Crystals of two elements, computed Poisson's ratio, minimum optical phonon frequency and elastic constant C13

For 17 crystals of two elements, the Poisson's ratio, minimum optical phonon frequency and elastic constant C13 were calculated in tblite with GFN1-xTB. The results are tabulated here. The mean atomic mass is not a calculated result. It follows from the formula.

```
crystal          Poisson's ratio  mean atomic mass (u)  min. optical phonon at Γ (cm⁻¹)  C13 (GPa)
BP (P-6m2)                 0.288                 20.89                          −263.28       2.34
WS2 (P6_3/mmc)             0.256                 82.65                            23.64      15.20
SiGe (wurtzite)            0.284                 50.36                            62.44      39.84
InP (wurtzite)             0.332                 72.90                            46.33      43.18
Ge7Sn5 (R3)                0.344                 91.83                            39.22      43.85
Si9Sn (R3m)                0.287                 37.15                            41.68      44.68
Si3Sn (R3m)                0.307                 50.74                            58.02      46.37
Ge7C5 (R3)                 0.249                 47.37                            94.00      48.47
SiGe3 (P-4m2)              0.284                 61.49                            69.91      54.43
Ge3C (R3m)                 0.360                 57.48                            62.95      60.27
Ge4C (I-4m2)               0.293                 60.51                            45.02      64.76
Si3Sn (P-4m2)              0.320                 50.74                            73.18      64.93
Si9Sn (I-4)                0.284                 37.15                            98.94      65.10
Ge3C (P-4m2)               0.290                 57.48                            78.18      66.86
GeC (P3m1)                 0.223                 42.32                            87.41      67.66
SiC (P-6m2)                0.245                 20.05                           194.78      88.93
RuO2 (rutile)              0.322                 44.36                           155.93     119.41
```

A higher elastic constant C13 mostly goes with a higher minimum optical phonon frequency in this table. Si9Sn (R3m) runs against this: its elastic constant C13 is higher than that of SiGe (44.68 GPa against 39.84 GPa), yet its minimum optical phonon frequency is lower (41.68 cm⁻¹ against 62.44 cm⁻¹). Of all entries, RuO2 shows the highest elastic constant C13 (119.41 GPa) and BP the lowest elastic constant C13 (2.34 GPa).

The table lists phonon frequencies, with imaginary ones written as negative numbers. A single imaginary frequency is enough to show that the structure is not stable in this form.